For 13 point defects in crystals that contain platinum, the table gives the change in volume per atom, substitution energy and density of states near the Fermi level as calculated with r2SCAN in the unnamed code.

| crystal | crystal structure | defect | change in volume (%) | substitution energy (eV) | DOS within 0.4 eV of the Fermi level (states/eV per atom) |
|---|---|---|---|---|---|
| AlPt2 | Pnma | Sn-doped, cell of 24 atoms | 2.25 | 1.826 | 0.34 |
| Ni2PtIrSi4 | Pm | Ag-doped, cell of 32 atoms | 2.00 | 2.068 | 0.27 |
| PtSi | Pnma | Cd-doped, cell of 32 atoms | 1.38 | 0.206 | 0.22 |
| Al4NiPt3 | R3 | Zn-doped, cell of 32 atoms | 1.19 | 0.765 | 0.14 |
| In2Pt | antifluorite | Pb-doped, cell of 24 atoms | 1.00 | 0.685 | 0.41 |
| Li2Ga4PtRh | R-3m | Sn-doped, +2% biaxial strain in the (0001) plane, cell of 32 atoms | 0.72 | 0.318 | 0.30 |
| LaPt3Si | P4mm | Ge-doped, cell of 30 atoms | 0.56 | 0.801 | 0.48 |
| Al2NiPt | I4/mmm | Ga-doped, cell of 32 atoms | 0.38 | 2.570 | 0.34 |
| Pt2Si3 | P6_3/mmc | Ga-doped, cell of 40 atoms | 0.30 | -0.667 | 0.26 |
| TiPt3 | P6_3/mmc | Pd-doped, cell of 32 atoms | -0.10 | 0.189 | 0.49 |
| CuPt7 | Fm-3m | Pd-doped, cell of 32 atoms | -0.12 | 0.013 | 1.13 |
| LaGa2PtIr | Cmme | Cu-doped, cell of 30 atoms | -0.64 | 1.699 | 0.48 |
| Pt | fcc | Cu-doped, cell of 27 atoms | -0.78 | -0.562 | 1.35 |

The table shows a tendency for change in volume per atom to fall where density of states near the Fermi level rises. Compare Pb-doped In2Pt with Ga-doped Pt2Si3: Pb-doped In2Pt has the higher density of states near the Fermi level, 0.41 states/eV per atom against 0.26 states/eV per atom, while its change in volume per atom of 1.00 % is larger than the 0.30 % of Ga-doped Pt2Si3. Of all crystals in the table, Cu-doped Pt has the highest density of states near the Fermi level (1.35 states/eV per atom) and Zn-doped Al4NiPt3 the lowest (0.14 states/eV per atom). The defects are neutral, and their energies refer to atoms exchanged with the pure elements.